For 19 crystals of three elements, we calculated the volume per atom and density with PBE, using VASP 6.6.1. The results are collected in the table below.

```
crystal	structure	volume per atom (Å³)	density (g/cm³)
TiHg3Sb2	P4mm	27.5	8.98
Na3HSe	Pm-3m	18.8	2.62
SrScH6	Pm	9.2	3.12
Mg6ZrN	F-43m	31.6	1.65
ZnTe3O	Cmmm	24.8	6.21
ScPt3S	P4mm	18.1	12.14
Sc4SiS2	Cmmm	20.4	3.17
KAuS2	P4/mmm	27.4	4.54
Cu2PbS4	P-42m	22.3	4.93
YSc2Pt2	P-3m1	22.1	8.55
Ge2BiP3	P-3m1	19.6	6.32
Y3BO4	Pm-3m	14.8	4.80
GaBO6	Fm-3m	11.2	3.26
YNbN2	P-3m1	12.8	6.82
ZnGeN	P6_3/mmc	13.3	6.30
TlHg3S2	Pmm2	34.2	7.04
MgZn2S3	P3m1	21.1	3.29
AlIn3As4	P-43m	27.9	4.98
NaRu3W4	Im-3m	15.4	14.29
```

The volume per atom and the density do not appear to be related in any systematic way here. The density follows directly from two quantities: the mean atomic mass and the volume per atom. Their ratio, taken in u per Å³ and multiplied by 1.6605, gives g/cm³. TlHg3S2 has the largest volume per atom in the table, at 34.2 Å³, and SrScH6 has the smallest volume per atom, at 9.2 Å³.